The table below lists 9 films with (0001) faces with their electron affinity, ionisation energy and band gap. All values were calculated with PBEsol in GPAW.

| crystal | crystal structure | film | electron affinity (eV) | ionisation energy (eV) | band gap (eV) |
|---|---|---|---|---|---|
| CaSnO3(0001) | R-3 | 5.1 Å | 1.2 | 4.0 | 2.8 |
| Ge(0001) | P6_3/mmc | 6.7 Å, H-capped | 3.9 | 4.6 | 0.7 |
| Rh2O3(0001) | R-3c | 6.9 Å | 4.6 | 4.9 | 0.3 |
| Y3ScO6(0001) | – | 10 Å, Sc at the surface | 1.8 | 5.0 | 3.2 |
| Si3Br(0001) | – | 10 Å, H-capped, Br at the surface | 4.5 | 5.1 | 0.6 |
| Te(0001) | P3_121 | 11.9 Å | 5.0 | 5.2 | 0.2 |
| Si3F(0001) | – | 10 Å, H-capped, F at the surface | 5.8 | 6.4 | 0.6 |
| Mg2Pt3O8(0001) | R-3m | 9.7 Å | 5.3 | 7.1 | 1.7 |
| SiO2(0001) | P3_121 | 10.9 Å | 4.7 | 8.4 | 3.7 |

- Looking at the ionisation energy column, the values range from 4.0 eV for CaSnO3(0001) up to 8.4 eV for SiO2(0001).
- Crystals with a larger electron affinity mostly have a higher ionisation energy as well.
- This does not hold for Si3F(0001) and SiO2(0001). The electron affinity of Si3F(0001) is larger (5.8 eV against 4.7 eV), but its ionisation energy of 6.4 eV is lower than the 8.4 eV of SiO2(0001).
- The mean ionisation energy is 6.6 eV for the 3 crystals that contain silicon and 5.1 eV for all others.